# Calculated volume per atom and Debye temperature of crystals of space group C2/m

This table covers 16 crystals of space group C2/m. For each crystal it gives the volume per atom and Debye temperature. The values come from calculations with PET-OMAD-S in UPET.

| crystal | volume per atom (Å³) | elastic Debye temperature (K) |
|---|---|---|
| Li6H5F | 7.911 | 1016.05 |
| Zr6CN5 | 11.943 | 630.03 |
| Sc3AlGa2N6 | 10.094 | 722.44 |
| Ti4Fe2O | 12.703 | 558.71 |
| Ta4Nb2N3 | 13.136 | 418.32 |
| Ta2Nb4N3 | 13.175 | 447.60 |
| Ti5Se2S2 | 16.666 | 374.02 |
| K4AlAgSn2 | 34.282 | 164.40 |
| Ta5Sb2As2 | 19.129 | 291.67 |
| NbMoSi4 | 13.843 | 640.42 |
| GeSn2Te2Se2 | 27.395 | 179.04 |
| Na2Ag4S3 | 19.600 | 190.55 |
| Sr2CaMgCu4P4 | 18.167 | 391.21 |
| ZrTiW2C4 | 10.688 | 608.68 |
| Zr3Ti2VC6 | 11.062 | 762.61 |
| TaNb3V2C6 | 10.313 | 651.87 |

As a rule, a higher Debye temperature goes with a smaller volume per atom in this table. Compare NbMoSi4 with Ti4Fe2O. NbMoSi4 has a Debye temperature of 640.42 K, Ti4Fe2O one of 558.71 K. Still, NbMoSi4 has a larger volume per atom, with 13.843 Å³ against 12.703 Å³. Zr3Ti2VC6 and TaNb3V2C6 also depart from the tendency: Zr3Ti2VC6 has the higher Debye temperature (762.61 K against 651.87 K), yet its volume per atom is larger (11.062 Å³ against 10.313 Å³). Group the crystals by whether they contain carbon. There are 4 that do, with a mean Debye temperature of 663.30 K. The others have a mean Debye temperature of 449.54 K.